We calculate the formation energy and band gap of 7 crystals of space group Pm-3m that contain sulfur with PBE, using GPAW, and collect the results in the table below. Note the difference in origin: the calculations give the other values, while the formula gives the mean atomic mass.

| crystal | mean atomic mass (u) | formation energy (eV/atom) | band gap (eV) |
|---|---|---|---|
| Ag8SeS3 | 87 | 0.0076 | 0.000 |
| SnPb3SeS3 | 114 | -0.4899 | 0.000 |
| Na8SeS3 | 30 | -1.0809 | 2.317 |
| Li8SeS3 | 19 | -1.3260 | 3.086 |
| Ca3SiS | 36 | -0.8172 | 0.161 |
| MgZn3S4 | 44 | -0.7363 | 0.000 |
| K8SeS3 | 41 | -1.0845 | 2.246 |

The series Li8SeS3 3.086 eV, Na8SeS3 2.317 eV, K8SeS3 2.246 eV replaces one element by the next one down its group. The band gap drops at each step. As the formation energy rises, the band gap tends to fall. Na8SeS3 does not fit this tendency: its formation energy is higher than that of K8SeS3 (-1.0809 eV/atom against -1.0845 eV/atom), yet its band gap is larger, 2.317 eV against 2.246 eV.